This table summarizes calculated values of formation energy and minimum optical phonon frequency for 12 crystals of two elements. Each value comes from PET-MAD-S 1.6, as implemented in UPET 0.3.1.

| crystal | structure | formation energy (eV/atom) | min. optical phonon at Γ (cm⁻¹) |
|---|---|---|---|
| Ge7C | P-43m | 0.2894 | 98.8 |
| TaNb2 | cubic Laves | 0.1337 | 100.6 |
| ZrTa2 | I4/mmm | 0.0777 | 122.0 |
| GaSb | I-4m2 | 0.0639 | 75.0 |
| RuW | P4/mmm | 0.0480 | 125.9 |
| Li2Mg | cubic Laves | -0.0024 | 100.2 |
| W3Mo4 | C2/m | -0.0056 | 133.6 |
| Si3P4 | P31c | -0.0387 | 62.3 |
| LiAl3 | Cu3Au type | -0.0782 | 203.8 |
| V5Al | Cmmm | -0.1191 | 145.1 |
| TaN | WC type | -1.3433 | 497.0 |
| ScF3 | ReO3 type | -4.2838 | 136.6 |

A higher minimum optical phonon frequency generally goes along with a lower formation energy in this set. An example of an exception is provided by ZrTa2 and Si3P4. The minimum optical phonon frequency is higher for ZrTa2 (122.0 cm⁻¹) than for Si3P4 (62.3 cm⁻¹), but the formation energy is higher for ZrTa2, at 0.0777 eV/atom against -0.0387 eV/atom. Among these crystals, Ge7C has the highest formation energy, at 0.2894 eV/atom, while ScF3 has the lowest, at -4.2838 eV/atom.